For 13 elemental crystals, the table gives the volume per atom and density. These values come from calculations with PBE, carried out in the unnamed code.

```
crystal  structure  volume per atom (Å³)  density (g/cm³)
Li            C2/m                 20.20             0.57
Na            R-3c                 37.59             1.02
Cs          P4_132                119.45             1.85
Si          P6_522                 21.11             2.21
Si            Ccce                 18.18             2.57
Al             P-1                 16.50             2.71
As          P4_322                 28.64             4.34
Y             Cmcm                 33.84             4.36
Te            Pmma                 36.13             5.86
Te           P-6m2                 32.03             6.62
Sb            Pmmm                 30.44             6.64
Cu            C2/m                 12.01             8.79
Tl            Immm                 31.41            10.80
```

In this set, the volume per atom does not follow the density in any recognisable way. Density is the mean atomic mass divided by the volume per atom. With the mass in u and the volume in Å³, multiplying by 1.6605 gives the density in g/cm³. The largest volume per atom in the table belongs to Cs, at 119.45 Å³, and the smallest to Cu, at 12.01 Å³.